Calculated mean nearest-neighbour distance, surface energy, band gap and work function of films with (11-20) faces

The table lists mean nearest-neighbour distance, surface energy, band gap and work function for 12 films with (11-20) faces, calculated with PBEsol in GPAW.

```
crystal           crystal structure    film  mean nearest-neighbour distance (Å)  surface energy (J/m²)  band gap (eV)  work function (eV)
GeC5(11-20)                    P3m1   5.5 Å                                1.488                   -1.1          0.000               4.825
BaSn5(11-20)                 P6/mmm  10.7 Å                                3.095                    0.5          0.000               3.863
BaAlSi(11-20)                 P-6m2   6.4 Å                                2.751                    0.9          0.000               3.260
HfTaSi2(11-20)                 R-3m   7.3 Å                                2.526                    2.0          0.000               4.487
Al2CuSiN4(11-20)              P-6m2   4.7 Å                                1.823                    2.0          0.000               4.907
NbMoB4(11-20)                P6/mmm   6.2 Å                                1.944                    2.6          0.000               4.981
Pb2SeS(11-20)                  R-3m   6.4 Å                                2.889                    0.6          0.000               4.391
AlGaAu(11-20)                  R-3m   4.3 Å                                2.584                    1.1          0.000               4.480
InBAsP(11-20)                  P3m1   5.6 Å                                2.103                    0.5          0.000               4.963
TaVC(11-20)                    P3m1   4.5 Å                                2.012                    3.6          0.000               3.771
NiIrSi4(11-20)                 R-3m   3.9 Å                                2.296                    1.5          0.000               4.777
CaSiGe(11-20)                   R3m   7.8 Å                                2.591                    1.0          0.000               3.205
```

Broadly, a crystal with a larger work function has a smaller mean nearest-neighbour distance. An exception: BaSn5(11-20) has the larger work function (3.863 eV against 3.205 eV for CaSiGe(11-20)) but a larger mean nearest-neighbour distance (3.095 Å against 2.591 Å).

In a further exception, the work function of HfTaSi2(11-20) is larger than that of TaVC(11-20), 4.487 eV against 3.771 eV, while its mean nearest-neighbour distance is larger, 2.526 Å against 2.012 Å. With almost equal work functions of 4.825 eV and 4.777 eV, GeC5(11-20) and NiIrSi4(11-20) still differ clearly in mean nearest-neighbour distance: 1.488 Å against 2.296 Å.